**Maximum zone-centre phonon frequency without LO shift, minimum optical phonon frequency and longitudinal speed of sound of crystals of space group Cm: Calculated Values**

This table covers 12 crystals of space group Cm. Their maximum zone-centre phonon frequency without LO shift, minimum optical phonon frequency and longitudinal speed of sound come from PET-OMAD-S calculations run in UPET 0.3.1.

| crystal | max. phonon at Γ, no LO shift (cm⁻¹) | min. optical phonon at Γ (cm⁻¹) | longitudinal speed of sound (km/s) |
|---|---|---|---|
| Ti2Ta4WC7 | 710.55 | 81.4 | 6.426 |
| YGa4InN6 | 692.82 | 83.2 | 6.254 |
| TiTa2Nb2C5 | 685.00 | 109.1 | 6.913 |
| TaW2Si3 | 457.19 | 124.7 | 5.592 |
| In8AsP7 | 435.10 | 38.7 | 4.319 |
| Al2InSbP2 | 428.97 | 63.5 | 5.200 |
| Al2GaSbAs2 | 346.08 | 69.8 | 4.877 |
| NbWSi2Ge2 | 332.71 | 147.4 | 6.174 |
| Zn5SeS4 | 329.43 | 64.7 | 5.081 |
| Zn2Cd3HgTe6 | 175.72 | 21.1 | 3.193 |
| In3SbTe5Se | 168.73 | 28.9 | 2.709 |
| Sr4IBr7 | 153.79 | 11.8 | 2.348 |

The highest maximum zone-centre phonon frequency without LO shift in the table belongs to Ti2Ta4WC7, at 710.55 cm⁻¹, and the lowest to Sr4IBr7, at 153.79 cm⁻¹. Where the maximum zone-centre phonon frequency without LO shift is higher, the longitudinal speed of sound is usually higher too. Compare In8AsP7 with NbWSi2Ge2: the maximum zone-centre phonon frequency without LO shift is 435.10 cm⁻¹ against 332.71 cm⁻¹, while the longitudinal speed of sound is 4.319 km/s against 6.174 km/s, so In8AsP7 has the lower longitudinal speed of sound despite the higher maximum zone-centre phonon frequency without LO shift. Of the crystals listed, 3 contain tantalum. Their mean maximum zone-centre phonon frequency without LO shift is 617.58 cm⁻¹, while that of the others is 340.37 cm⁻¹.